## Crystals of space group Pmmm: calculated lattice parameter b and electron mean free path at 300 K

For 15 crystals of space group Pmmm, the following table gives the lattice parameter b and electron mean free path at 300 K. These values come from calculations with r2SCAN, carried out in the unnamed code.

```
crystal,b (Å),electron mean free path at 300 K (nm)
PtIrWMo,3.868,9
RhIrWMo,3.888,13
IrRuWMo,3.904,7
Al5Cu,3.907,16
TiAl3,3.933,9
Al5Ag,3.996,15
Al3Ag,4.033,15
HfTi3N4,4.318,3
ZrTi3N4,4.343,3
TiTa3C4,4.436,5
Hf3TiN4,4.466,3
ZrHf3N4,4.542,4
Al4CoNi2Cu,5.717,11
Al4CoNi2Rh,5.769,16
Al4CoNi2Ir,5.771,14
```

Although IrRuWMo and Al5Cu hardly differ in lattice parameter b (3.904 Å and 3.907 Å), they are clearly apart in electron mean free path at 300 K, the values being 7 nm for IrRuWMo and 16 nm for Al5Cu. Comparing the lattice parameter b with the electron mean free path at 300 K across the table, we find no consistent pattern connecting them.